# Films with (11-20) faces and their calculated electron affinity, band gap and ionisation energy

The electron affinity, band gap and ionisation energy of the 15 films with (11-20) faces in the following table are calculated values, obtained with WC as implemented in SIESTA 5.4.2. Before these calculations, all structures were relaxed with PBE.

| crystal | crystal structure | film | electron affinity (eV) | band gap (eV) | ionisation energy (eV) |
|---|---|---|---|---|---|
| HgSnCO(11-20) | R3m | 14.5 Å | 4.8 | 0.24 | 5.0 |
| ZnGeAsP(11-20) | R3m | 8.0 Å | 4.6 | 0.25 | 4.9 |
| InCuSeS(11-20) | P3m1 | 8.0 Å | 4.7 | 0.33 | 5.0 |
| In2CO(11-20) | R3m | 3.7 Å | 4.5 | 0.45 | 5.0 |
| Sn2Pb3SeS4(11-20) | R3m | 6.4 Å | 3.8 | 0.55 | 4.4 |
| Si2GeC(11-20) | R3m | 3.5 Å | 4.2 | 0.60 | 4.8 |
| GaAlAs2(11-20) | R3m | 10.2 Å | 4.3 | 0.83 | 5.1 |
| TiSiC2(11-20) | P3m1 | 6.4 Å | 3.5 | 0.84 | 4.4 |
| GaBP2(11-20) | P3m1 | 7.1 Å | 4.2 | 0.95 | 5.1 |
| SiGe3Sn2(11-20) | P3m1 | 4.2 Å, H-capped | 3.2 | 1.73 | 4.9 |
| ZnAlInO4(11-20) | R3m | 6.6 Å | 4.5 | 1.74 | 6.2 |
| MgCd2Te2Se(11-20) | P3m1 | 9.1 Å | 3.8 | 1.79 | 5.6 |
| Al2Ga3P5(11-20) | R3m | 3.9 Å | 3.6 | 2.02 | 5.6 |
| Si5Ge(11-20) | P3m1 | 3.9 Å, H-capped | 2.9 | 2.09 | 5.0 |
| CsK3Cl4(11-20) | R-3m | 6.9 Å | 0.8 | 4.42 | 5.2 |

The band gap and the electron affinity tend to move in opposite directions: where the band gap is larger, the electron affinity is mostly smaller. This is not without exceptions. ZnAlInO4(11-20), whose band gap of 1.74 eV is larger than that of Sn2Pb3SeS4(11-20) (0.55 eV), has an electron affinity of 4.5 eV, which is larger than the 3.8 eV of Sn2Pb3SeS4(11-20).